### Table of surface energy, minimum direct gap, electron affinity and ionisation energy for films with (100) faces

Each row holds one of 10 films with (100) faces. The columns give the surface energy, minimum direct gap, electron affinity and ionisation energy, calculated with PBEsol in VASP 6.6.1.

```
crystal,crystal structure,film,surface energy (J/m²),minimum direct gap (eV),electron affinity (eV),ionisation energy (eV)
BaTe3(100),P-42_1m,15.8 Å,0.3,0.964,4.09,5.0
Bi2Se3(100),Pnma,17.5 Å,0.1,0.997,4.34,5.3
GaInTe5(100),I-4,11.9 Å,0.2,0.992,4.38,5.3
YbH2(100),Pnma,11.3 Å,0.8,3.369,2.54,5.4
Mg3TeSeS(100),Imm2,8.5 Å,0.4,2.145,3.45,5.6
YAlO3(100),Pnma,5.3 Å,1.5,3.279,2.52,5.8
MgZn4S5(100),I-4,8.6 Å,1.0,1.726,4.30,6.0
ZrO2(100),P4_2/nmc,3.6 Å,1.0,3.602,2.64,6.1
CaLi2SiO4(100),I-42m,10.0 Å,1.0,3.937,2.94,6.9
TiO2(100),Pbcn,9.1 Å,1.3,2.417,5.37,7.8
```

The ionisation energy mostly rises with the surface energy. Crystals with a higher surface energy usually show a higher ionisation energy. Against the trend, the ionisation energy of YAlO3(100) is lower than that of CaLi2SiO4(100), at 5.8 eV against 6.9 eV. This holds although the surface energy of YAlO3(100) is higher, at 1.5 J/m² against 1.0 J/m².